**Sheets that contain gallium with their computed electron affinity and ionisation energy**

For 12 sheets that contain gallium, the table gives the electron affinity and ionisation energy. These are calculated values, obtained with HSE06@PBE in GPAW. The crystal structures were relaxed beforehand with PBE+D3(BJ), a different method from the one used for the values here.

\begin{tabular}{lrrr}
\hline
crystal & form & electron affinity (eV) & ionisation energy (eV) \\
\hline
GaSe & 4 layers & 3.72 & 5.5 \\
GaInSeS & 3 layers & 4.47 & 6.0 \\
GaInTeSe & single layer & 3.91 & 5.9 \\
Ga3Te2Se & 2 layers & 3.47 & 5.4 \\
Ga2TeSe & 4 layers & 3.76 & 5.0 \\
Ga2In2TeS3 & single layer & 3.96 & 5.8 \\
Ga3InSe2S2 & 2 layers & 3.79 & 6.1 \\
GaAgBr4 & 2 layers & 4.58 & 7.0 \\
Ga4TeSe2S & 2 layers & 3.58 & 5.6 \\
Li3AlGa2S6 & 2 layers & 4.19 & 7.5 \\
GaIn3Se4 & 2 layers & 4.25 & 6.0 \\
GaTe & turned 180°, Te over Te & 3.64 & 5.3 \\
\hline
\end{tabular}

As a rough rule in this set, the higher the ionisation energy, the larger the electron affinity, with some pairs breaking the pattern. Ga4TeSe2S runs against this trend. Its ionisation energy is higher than that of Ga2TeSe (5.6 eV against 5.0 eV), yet its electron affinity is smaller (3.58 eV against 3.76 eV). There is also an exception in Ga3InSe2S2 relative to Ga2In2TeS3. Its ionisation energy of 6.1 eV is higher than the 5.8 eV of Ga2In2TeS3, but its electron affinity of 3.79 eV is smaller than Ga2In2TeS3's 3.96 eV. The largest electron affinity in the table belongs to GaAgBr4, at 4.58 eV. At the other end, Ga3Te2Se has the smallest electron affinity, at 3.47 eV. If you separate out the 6 crystals that contain tellurium, their mean electron affinity comes to 3.72 eV. The remaining crystals have a mean of 4.17 eV.